Using the unnamed code, we computed the band gaps of 10 crystals that contain zinc at the HSE06 level. The results are listed in the table. The crystal structures used in these calculations had been relaxed beforehand with r2SCAN. Unlike the other columns, the mean atomic mass does not result from the calculations and is obtained from the formula alone.

| crystal | band gap (eV) | mean atomic mass (u) |
|---|---|---|
| ZnTe (P6_3mc) | 2.3 | 96.49 |
| ZnGaAuSe3 (Cm) | 0.4 | 94.83 |
| Zn2CuPd (P4/mmm) | 0.0 | 75.18 |
| ZnCd5S6 (P3m1) | 2.2 | 68.32 |
| SrMg2ZnIn (I4mm) | 0.0 | 63.29 |
| TiZn (CsCl type) | 0.0 | 56.62 |
| Cu2ZnSnS4 (P-42m) | 1.0 | 54.93 |
| Zn6SeS5 (P3m1) | 2.8 | 52.63 |
| SrZnO2 (Cmcm) | 3.8 | 46.25 |
| Zn2Al7 (P-31m) | 0.0 | 35.51 |

We find no evident connection between the mean atomic mass and the band gap for this set of crystals. A comparison of ZnTe and ZnGaAuSe3 reveals a clear difference in band gap (2.3 eV and 0.4 eV) despite nearly equal values of the mean atomic mass (96.49 u and 94.83 u).